## Calculated density and electronic permittivity for crystals that contain platinum

For 15 crystals that contain platinum, we compute the density and electronic permittivity with PBE, using Quantum ESPRESSO, and collect the results in the table below.

| crystal | structure | density (g/cm³) | electronic relative permittivity |
|---|---|---|---|
| HfPtSn | half-Heusler | 12.554 | 16.5 |
| HfPtSi | half-Heusler | 11.689 | 15.6 |
| ZrPtSn | half-Heusler | 10.200 | 17.4 |
| ZrPtGe | half-Heusler | 10.011 | 17.8 |
| TiPtSn | half-Heusler | 9.958 | 20.6 |
| TiPtGe | half-Heusler | 9.780 | 19.8 |
| ZnPtF6 | R-3 | 5.863 | 3.2 |
| CdPtF6 | R-3 | 5.816 | 3.0 |
| Cs2PtC2 | P-3m1 | 5.394 | 6.8 |
| NaLiPtH4 | I-4m2 | 4.672 | 3.9 |
| Cs2PtBr6 | Fm-3m | 4.653 | 3.5 |
| CaPtF6 | R-3 | 4.442 | 2.4 |
| Cs2PtCl6 | Fm-3m | 3.774 | 2.9 |
| CsRbPtCl6 | F-43m | 3.704 | 3.0 |
| K2PtCl6 | Fm-3m | 3.247 | 3.2 |

- Of all the crystals here, TiPtSn shows the highest electronic permittivity, at 20.6, while CaPtF6 shows the lowest electronic permittivity, at 2.4.
- Crystals with a higher density tend to have a higher electronic permittivity as well.
- HfPtSn does not follow this trend. Its density is higher than that of TiPtSn (12.554 g/cm³ against 9.958 g/cm³), but its electronic permittivity is lower (16.5 against 20.6).
- The same happens with HfPtSi and TiPtGe. HfPtSi has the higher density, at 11.689 g/cm³ compared with 9.780 g/cm³ for TiPtGe, but its electronic permittivity is lower, at 15.6 against 19.8.